Densities of states near the Fermi level for a set of crystals that contain phosphorus

For 10 crystals that contain phosphorus, the table gives the densities of states near the Fermi level. The calculations used PBE as implemented in GPAW 26.7.0. Structural relaxation had been done with PBEsol before these calculations. Unlike the other columns, the mean atomic mass comes from the formula, not from the calculations.

```
crystal,structure,DOS within 0.2 eV of the Fermi level (states/eV per atom),mean atomic mass (u)
In2SbP,R3m,0.05,95.59
Cd3AsP,Cmme,0.17,88.63
YAg2P2,I4/mmm,0.38,73.32
LaNi2P2,I4/mmm,0.37,63.65
LaFe2P2,I4/mmm,0.70,62.51
NbP,Pnma,0.39,61.94
MoP4,C2/c,0.08,43.97
InB3P4,P-4m2,0.05,33.89
LiAlPCl,P6_3mc,0.41,25.09
Al2PN,P4/mmm,0.13,24.74
```

The density of states near the Fermi level and the mean atomic mass show no clear relation in this table.